# Calculated density of states near the Fermi level, volume per atom and density for crystals that contain nitrogen

Listed below are 16 crystals that contain nitrogen together with their density of states near the Fermi level, volume per atom and density. The values come from LDA calculations performed in VASP 6.6.1.

| crystal | structure | DOS within 0.2 eV of the Fermi level (states/eV per atom) | volume per atom (Å³) | density (g/cm³) |
|---|---|---|---|---|
| NbN | WC type | 0.12 | 10.494 | 8.459 |
| TaN | NiAs type | 0.17 | 10.310 | 15.700 |
| Sc5P2N3 | R-3m | 0.26 | 13.256 | 4.118 |
| HfWN | P31m | 0.29 | 13.025 | 15.992 |
| Zr2HfN3 | I4/mmm | 0.30 | 11.453 | 9.737 |
| Zr2RuN3 | P-3m1 | 0.32 | 10.707 | 8.415 |
| HfWCN | P3m1 | 0.34 | 10.816 | 14.905 |
| Hf2TaNbCN3 | P4mm | 0.35 | 10.906 | 13.034 |
| Zr2NbN3 | P-3m1 | 0.35 | 11.241 | 7.814 |
| ZrNbN2 | P-6m2 | 0.37 | 10.882 | 8.093 |
| Zr2WN3 | P-3m1 | 0.43 | 10.938 | 10.331 |
| HfNbW2N4 | P3m1 | 0.46 | 10.324 | 13.975 |
| VMoN | Imma | 0.50 | 10.818 | 8.232 |
| TiTa2N | P4/nmm | 0.60 | 13.549 | 12.985 |
| TiRu2MoN2 | P4mm | 0.77 | 11.473 | 9.021 |
| Ru3WN4 | P-3m1 | 0.99 | 9.608 | 11.732 |

Among the crystals listed, Ru3WN4 has the highest density of states near the Fermi level, at 0.99 states/eV per atom, while NbN has the lowest, at 0.12 states/eV per atom. Within this table, knowing the density of states near the Fermi level of a crystal gives little indication of its density. Of the crystals in the table, 3 contain ruthenium. Their mean density of states near the Fermi level is 0.69 states/eV per atom, while that of the rest is 0.35 states/eV per atom.